The table collects calculated band gaps for 8 crystals of two elements. The method was PBEsol, and the program VASP. Unlike the other columns, the mean atomic mass was not calculated but taken from the formula.

```json
[
  {"crystal": "MgF2", "structure": "Pa-3", "band gap (eV)": 6.86, "mean atomic mass (u)": 20.77},
  {"crystal": "CsCl", "structure": "CsCl type", "band gap (eV)": 5.14, "mean atomic mass (u)": 84.18},
  {"crystal": "SrO", "structure": "I4/mmm", "band gap (eV)": 3.05, "mean atomic mass (u)": 51.81},
  {"crystal": "SnTe", "structure": "I4/mmm", "band gap (eV)": 0.23, "mean atomic mass (u)": 123.16},
  {"crystal": "TiH", "structure": "P4_2/mmc", "band gap (eV)": 0.00, "mean atomic mass (u)": 24.44},
  {"crystal": "TiO", "structure": "WC type", "band gap (eV)": 0.00, "mean atomic mass (u)": 31.93},
  {"crystal": "BiP", "structure": "zinc blende", "band gap (eV)": 0.00, "mean atomic mass (u)": 119.98},
  {"crystal": "TiSi16", "structure": "P1", "band gap (eV)": 0.00, "mean atomic mass (u)": 29.25}
]
```

In this table, band gap and mean atomic mass show no clear relation to each other. Dividing the table into the 3 crystals that contain titanium and those that do not gives mean band gap values of 0.00 eV and 3.06 eV respectively.